RPBE calculations in SIESTA supply the work function and density of states near the Fermi level for the 11 films with (110) faces of this table. All structures come from an earlier relaxation with PBEsol.

```
crystal        crystal structure    film  work function (eV)  DOS within 0.2 eV of the Fermi level (states/eV per atom)
NiRu(110)                 P4/mmm  10.9 Å               4.499                                                       1.49
Co4Rh(110)                  I4/m   7.9 Å               3.689                                                       1.17
Ti2TaAl3(110)               Pmmm   6.9 Å               4.076                                                       0.99
FeRh(110)              CsCl type   6.3 Å               4.516                                                       0.76
TiH2(110)               fluorite   6.2 Å               2.493                                                       0.61
NiRuSi2(110)              P4/mmm   4.1 Å               4.688                                                       0.43
HfTi2CN2(110)             I4/mmm   4.4 Å               2.401                                                       0.43
Al2CuRh(110)              P4/mmm   8.4 Å               4.440                                                       0.42
NiSi(110)                  P2_13   9.5 Å               4.599                                                       0.41
HfTiNbN3(110)               I4mm   8.7 Å               2.309                                                       0.39
ScN(110)               rock salt  11.1 Å               2.549                                                       0.06
```

The highest density of states near the Fermi level is found for NiRu(110) and the lowest for ScN(110), with 1.49 states/eV per atom and 0.06 states/eV per atom. In this table, the work function and the density of states near the Fermi level show no clear relation.

For the 3 crystals that contain nitrogen, the mean density of states near the Fermi level comes to 0.29 states/eV per atom. For the others it comes to 0.79 states/eV per atom. For NiRu(110) and FeRh(110), the work function is close, at 4.499 eV and 4.516 eV. The density of states near the Fermi level, at 1.49 states/eV per atom and 0.76 states/eV per atom, is not.